# Maximum shift of a host atom and gap between filled and empty levels computed for tellurium vacancies

Calculations with PBE+D3(BJ) in VASP 6.6.1 give the maximum shift of a host atom and gap between filled and empty levels of the 12 tellurium vacancies shown in the table.

```
crystal      crystal structure                                                defect  max. shift of a host atom (Å)  gap between filled and empty levels (eV)
Mo2TeSeS2                 P3m1                          Te vacancy, cell of 23 atoms                           0.09                                     0.000
BiSb3Te6                   R3m            Te vacancy (site 5 of 6), cell of 29 atoms                           0.15                                     0.146
BiSb3Te5Se                 R3m            Te vacancy (site 1 of 5), cell of 29 atoms                           0.16                                     0.198
Sb2Te3                    Pnma            Te vacancy (site 2 of 3), cell of 39 atoms                           0.19                                     0.046
BiSb3Te5S                   Cm            Te vacancy (site 2 of 5), cell of 29 atoms                           0.20                                     0.150
Sc2Te3                    R-3m            Te vacancy (3-fold site), cell of 34 atoms                           0.21                                     0.000
BiSbTe2Se                  R3m            Te vacancy (site 2 of 4), cell of 29 atoms                           0.25                                     0.361
Bi2SbTe3                  P3m1            Te vacancy (site 4 of 6), cell of 35 atoms                           0.28                                     0.000
Bi2Sb2Te5S                C2/m  Te vacancy (next to 4 Bi and 2 Sb), cell of 29 atoms                           0.29                                     0.000
InTe                     P-6m2            Te vacancy (site 1 of 2), cell of 31 atoms                           0.37                                     0.055
ScSb3Te4Se2                R3m            Te vacancy (site 3 of 4), cell of 29 atoms                           0.39                                     0.190
BiSb3Te4S2                 R3m            Te vacancy (site 4 of 4), cell of 29 atoms                           0.41                                     0.164
```

Reading down the maximum shift of a host atom column, the largest value is that of the Te vacancy in BiSb3Te4S2, 0.41 Å, and the smallest value is that of the Te vacancy in Mo2TeSeS2, 0.09 Å. Plotting the maximum shift of a host atom against the gap between filled and empty levels for these entries gives no recognizable trend.